Calculated band gaps of crystals of three elements

For 17 crystals of three elements, the band gaps were calculated with ABINIT at the G0W0@LDA level and are given in the table. Structural relaxation had been carried out beforehand with LDA. Unlike the other columns, the mean atomic mass is not calculated but taken from the formula.

```
crystal          structure  mean atomic mass (u)  band gap (eV)
Zn2TeSe               P3m1                 84.33           1.30
CuSbBr4               P2/m                 84.15           1.39
Zn2CdSe3              P3m1                 80.01           1.54
ScInN2              P4/mmm                 46.95           1.59
Zn2CdTe3              P3m1                104.33           1.66
ScAlN2              P4/mmm                 24.99           1.74
TiSiO4                Cmmm                 23.32           2.93
ZrSiO4                Cmmm                 30.55           3.45
BaHI                P4/nmm                 88.41           3.80
CsICl2                R-3m                 82.68           4.04
HfSiO4                Cmmm                 45.10           4.12
TiOF2               P4/mmm                 25.47           4.17
SnSiO4                Cmmm                 35.13           4.63
SrZrO3    cubic perovskite                 45.37           5.25
Sr2IBr3              P-6m2                 90.31           5.29
K3ICl2               P-6m2                 52.52           5.63
SrHfO3    cubic perovskite                 62.82           5.86
```

A clear trend of the mean atomic mass with the band gap is not found for these crystals. With 5.86 eV, SrHfO3 has the largest band gap in the table, while Zn2TeSe has the smallest, 1.30 eV.